The lattice parameter c and density below were calculated for 13 crystals of space group I-4 that contain nitrogen with SevenNet-l3i5, using SevenNet.

```
crystal      c (Å)  density (g/cm³)
MgCdPb2N4  10.2149            7.597
YGaIn2N4    9.9673            5.971
AlIn2SbN4   9.8819            6.011
ScGaIn2N4   9.7526            5.723
GaIn2AsN4   9.7360            6.213
AlGaIn2N4   9.3768            5.913
Ga2CdGeN4   9.3208            6.250
Al2GaInN4   9.1113            5.068
Mg2SiSnN4   8.9572            4.166
AlIn2BN4    8.5646            5.846
Ca2TiGeN4   7.9511            3.723
AlNO4       6.6090            2.530
Si5GeN8     6.5887            3.844
```

- MgCdPb2N4 has the highest density in the table, 7.597 g/cm³, and AlNO4 the lowest density, 2.530 g/cm³.
- A higher density tends to go with a larger lattice parameter c.
- Not all crystals follow this. Ga2CdGeN4 has a higher density than YGaIn2N4 (6.250 g/cm³ against 5.971 g/cm³) but a smaller lattice parameter c (9.3208 Å against 9.9673 Å).
- AlGaIn2N4 also deviates. Its density of 5.913 g/cm³ is higher than the 5.723 g/cm³ of ScGaIn2N4, but its lattice parameter c of 9.3768 Å is smaller than the 9.7526 Å of ScGaIn2N4.